Comparing minimum direct gaps across crystals that contain molybdenum

Below are 18 crystals that contain molybdenum. Their minimum direct gaps come from calculations with LDA, run in PySCF. The crystal structures were relaxed beforehand with PBE+D3(BJ), a different method from the one used for these values. One column needs no calculation at all. The mean atomic mass comes straight from the chemical formula.

```
crystal,mean atomic mass (u),minimum direct gap (eV)
WMoTe2Se2 (P-6m2),115.49,0.497
W2Mo2TeSe7 (Pm),103.33,0.884
Mo2TeSe2S (P3m1),84.92,0.833
WMoSe2S2 (P-3m1),83.64,1.433
WMoTe4 (Cm),131.70,0.959
MoSe2 (P6_3/mmc),84.63,1.482
MoSeS (R3m),68.99,1.700
MoS2 (P6_3/mmc),53.36,1.741
Mo2SeS3 (Cm),61.18,1.470
WMoS4 (Cm),68.01,1.603
WMoS4 (Pm),68.01,1.589
MoTeS (Cm),85.20,1.001
W3MoSe5S3 (P3m1),94.88,1.231
WMoSe4 (Pmma),99.28,1.049
Mo2SeS3 (P3m1),61.18,1.336
WMoTe2S2 (P-6m2),99.85,0.437
W3MoTe2Se6 (Pmm2),114.71,0.740
WMoSe4 (P-6m2),99.28,1.306
```

The mean atomic mass and the minimum direct gap tend to move in opposite directions. A crystal with a higher mean atomic mass usually has a smaller minimum direct gap. The tendency does not hold everywhere. Take WMoTe4 and WMoTe2S2. The mean atomic mass of WMoTe4 is 131.70 u and that of WMoTe2S2 is 99.85 u, so WMoTe4 has the higher mean atomic mass. Even so, the minimum direct gap of WMoTe4 is larger than that of WMoTe2S2, 0.959 eV compared with 0.437 eV. For the minimum direct gap, the two ends of the range are MoS2 and WMoTe2S2. MoS2 sits at the top with 1.741 eV, and WMoTe2S2 sits at the bottom with 0.437 eV. For the minimum direct gap, a mean of 0.764 eV holds for the 7 crystals that contain tellurium, and a mean of 1.449 eV for the others.